This report covers 11 films that contain oxygen. Their minimum direct gap and electron affinity were obtained from HSE06 calculations carried out with the unnamed plane-wave code. Before these calculations, the structures had already been relaxed with PBE.

| crystal | crystal structure | film | minimum direct gap (eV) | electron affinity (eV) |
|---|---|---|---|---|
| HfSnO4(010) | Cmmm | 6.9 Å | 4.2 | 4.5 |
| SiO2(110) | C222_1 | 13.2 Å | 3.2 | 4.4 |
| NbAlO4(100) | C2/m | 17.5 Å | 4.8 | 4.0 |
| InCuO2(11-20) | R-3m | 5.0 Å | 1.4 | 3.9 |
| MgZn2O3(010) | Imm2 | 4.9 Å | 3.8 | 3.4 |
| Zr3HfO8(001) | Immm | 6.9 Å | 5.3 | 3.2 |
| MgWO4(010) | P2/c | 11.5 Å | 5.0 | 3.2 |
| Sr2HfSnO6(100) | I4/m | 11.5 Å | 4.2 | 2.9 |
| Al2O3(100) | Pbcn | 3.5 Å | 4.7 | 2.6 |
| MgO(110) | rock salt | 6.0 Å | 3.4 | 2.3 |
| ScAlMgO4(11-20) | R3m | 4.9 Å | 4.7 | 1.7 |

The minimum direct gap does not follow the electron affinity in any clear way across these crystals. If we split the table into the 4 crystals that contain magnesium and the rest, the mean electron affinity comes out at 2.6 eV and 3.6 eV respectively.